# Density of states near the Fermi level and substitution energy of point defects in crystals that contain indium from calculation

We calculated the density of states near the Fermi level and substitution energy of 8 point defects in crystals that contain indium with PBE as implemented in SIESTA 5.4.2, and the table that follows reports the values obtained.

```
crystal     crystal structure                      defect  DOS within 0.4 eV of the Fermi level (states/eV per atom)  substitution energy (eV)
InTl                     R-3m  Mg-doped, cell of 32 atoms                                                      0.568                      0.01
In4CuAg                  I422  Mg-doped, cell of 24 atoms                                                      0.378                     -0.02
GaInAsN                  P3m1  Si-doped, cell of 36 atoms                                                      0.254                     -1.12
GaInSbN                   R3m  Si-doped, cell of 28 atoms                                                      0.225                     -0.09
In                        fcc  Zn-doped, cell of 27 atoms                                                      0.471                      0.46
GaInSbAs                  R3m  Ge-doped, cell of 28 atoms                                                      0.150                      0.41
KIn4                   I4/mmm  Cs-doped, cell of 25 atoms                                                      0.371                     -0.11
GaIn2SbAs2               P3m1  Hg-doped, cell of 24 atoms                                                      0.146                      0.22
```

In the present set, the density of states near the Fermi level varies without any clear dependence on the substitution energy.

The defect energies are for neutral defects, with atoms exchanged against the pure elements.